Computed distance to the site's neighbours, maximum atomic spin moment, maximum gap near the Fermi level and change in volume per atom of point defects in crystals that contain zinc

For 17 point defects in crystals that contain zinc, we calculated the distance to the site's neighbours, maximum atomic spin moment, maximum gap near the Fermi level and change in volume per atom with HSE06, using the unnamed code. The results are collected in the table.

\begin{tabular}{lrrrrrr}
\hline
crystal & crystal structure & defect & mean distance to neighbours (Å) & max. spin moment of an atom (μB) & max. gap near the Fermi level (eV) & change in volume (\%) \\
\hline
ZnAg2SiTe4 & I-4 & 12.5\% Sb & 2.851 & 0.11 & 0.363 & 1.290 \\
ZnCu2SiSe4 & Pmn2\_1 & Sb-doped, cell of 32 atoms & 2.636 & 0.14 & 0.610 & 2.920 \\
ZnAg2GeSe4 & I-4 & Cl-doped, cell of 32 atoms & 2.721 & 0.23 & 0.644 & 1.079 \\
Cu2ZnSnS4 & I-42m & Ru-doped, cell of 32 atoms & 2.396 & 2.02 & 0.790 & 0.874 \\
ZnAg2SiO4 & Pc & As-doped, cell of 32 atoms & 2.351 & 0.25 & 0.877 & 3.692 \\
ZnCdSi2As4 & I-4 & Au-doped, cell of 64 atoms & 2.539 & 0.14 & 1.000 & 0.233 \\
ZnTe & wurtzite & P-doped, cell of 36 atoms & 2.820 & 0.47 & 1.060 & 1.053 \\
ZnAg2SnS4 & I-42m & V-doped, cell of 32 atoms & 2.233 & 1.08 & 1.409 & -1.881 \\
ZnAg2SiS4 & Pc & In-doped, cell of 32 atoms & 2.639 & 0.24 & 1.534 & 2.375 \\
Mg2Zn2HgSe5 & I-4m2 & As-doped, cell of 50 atoms & 2.607 & 0.40 & 1.545 & 0.302 \\
TiZnO3 & R3c & As-doped, cell of 40 atoms & 2.417 & 0.35 & 1.545 & 5.726 \\
InGaZnO4 & R3m & Mn-doped, cell of 28 atoms & 2.055 & 4.28 & 1.677 & 0.851 \\
Mg2ZnSe2S & Cmc2\_1 & As-doped, cell of 48 atoms & 2.597 & 0.38 & 1.786 & 0.242 \\
ZnWO4 & P2/c & Ag-doped, cell of 24 atoms & 2.239 & 0.57 & 1.809 & 4.487 \\
Zn3Al2Se6 & R3 & 8.33\% In & 2.756 & 0.24 & 1.865 & 2.099 \\
ZnGeO3 & R3c & P-doped, cell of 40 atoms & 2.197 & 0.40 & 1.899 & 4.446 \\
ZnS & wurtzite & Ir-doped, cell of 36 atoms & 2.372 & 1.66 & 1.941 & 0.249 \\
\hline
\end{tabular}

In most cases, the crystals whose maximum atomic spin moment is larger are those whose distance to the site's neighbours is smaller. P-doped ZnTe and Au-doped ZnCdSi2As4 go against this tendency. The maximum atomic spin moment is 0.47 μB for P-doped ZnTe and 0.14 μB for Au-doped ZnCdSi2As4, so it is larger for P-doped ZnTe, but the distance to the site's neighbours of P-doped ZnTe is larger: 2.820 Å compared with 2.539 Å. The maximum atomic spin moment ranges from 0.11 μB for ZnAg2SiTe4 with 12.5% Sb to 4.28 μB for Mn-doped InGaZnO4.